**Films that contain copper compared by density of states near the Fermi level and maximum atomic spin moment**

Calculations with r2SCAN in VASP provided the density of states near the Fermi level and maximum atomic spin moment of 18 films that contain copper, which are summarized in the table below. Structural relaxation had been done separately, with PBEsol, prior to the calculations reported here.

<table>
<tr><th>crystal</th><th>crystal structure</th><th>film</th><th>DOS within 0.2 eV of the Fermi level (states/eV per atom)</th><th>max. spin moment of an atom (μB)</th></tr>
<tr><td>Ni2Cu3(110)</td><td>I4/mmm</td><td>5.3 Å</td><td>0.8</td><td>0.512</td></tr>
<tr><td>Ni2Cu(0001)</td><td>–</td><td>12 Å, Cu at the surface</td><td>1.0</td><td>0.723</td></tr>
<tr><td>CsCoCuS2(100)</td><td>I-4m2</td><td>3.8 Å</td><td>0.3</td><td>1.513</td></tr>
<tr><td>AlCoCu(110)</td><td>half-Heusler</td><td>3.9 Å</td><td>0.6</td><td>1.588</td></tr>
<tr><td>CoCu5(001)</td><td>P2/m</td><td>6.2 Å</td><td>0.5</td><td>1.789</td></tr>
<tr><td>AlCo2Cu2(110)</td><td>Imm2</td><td>8.3 Å</td><td>0.5</td><td>1.865</td></tr>
<tr><td>CoCuAg(001)</td><td>–</td><td>11 Å, Ag at the surface</td><td>0.7</td><td>1.872</td></tr>
<tr><td>CoNi2Cu2Ir(100)</td><td>–</td><td>12 Å, Ir at the surface</td><td>0.8</td><td>1.927</td></tr>
<tr><td>CoCu3Ag(100)</td><td>–</td><td>7 Å, Ag at the surface</td><td>0.4</td><td>1.934</td></tr>
<tr><td>CoCu(001)</td><td>–</td><td>7 Å, Co at the surface</td><td>0.9</td><td>1.978</td></tr>
<tr><td>CoCu2(100)</td><td>I4/mmm</td><td>3.7 Å</td><td>0.4</td><td>1.987</td></tr>
<tr><td>CoNiCu2(110)</td><td>Pmmm</td><td>4.1 Å</td><td>0.7</td><td>1.998</td></tr>
<tr><td>Co2Ni2CuPt(001)</td><td>–</td><td>10 Å, Cu at the surface</td><td>0.8</td><td>2.017</td></tr>
<tr><td>Co2NiCu2(001)</td><td>Immm</td><td>6.2 Å</td><td>1.0</td><td>2.027</td></tr>
<tr><td>CoNiCu(11-20)</td><td>P3m1</td><td>6.2 Å</td><td>0.7</td><td>2.086</td></tr>
<tr><td>CoCuPt(11-20)</td><td>P3m1</td><td>4.0 Å</td><td>0.8</td><td>2.126</td></tr>
<tr><td>Nd2CuO4(100)</td><td>I4/mmm</td><td>3.9 Å</td><td>0.6</td><td>2.575</td></tr>
<tr><td>MnAl2Cu(110)</td><td>P4/mmm</td><td>5.9 Å</td><td>0.5</td><td>3.414</td></tr>
</table>

For these crystals, knowing the density of states near the Fermi level says little about the maximum atomic spin moment. Of all entries, Ni2Cu3(110) shows the smallest maximum atomic spin moment, 0.512 μB, and MnAl2Cu(110) the largest, 3.414 μB.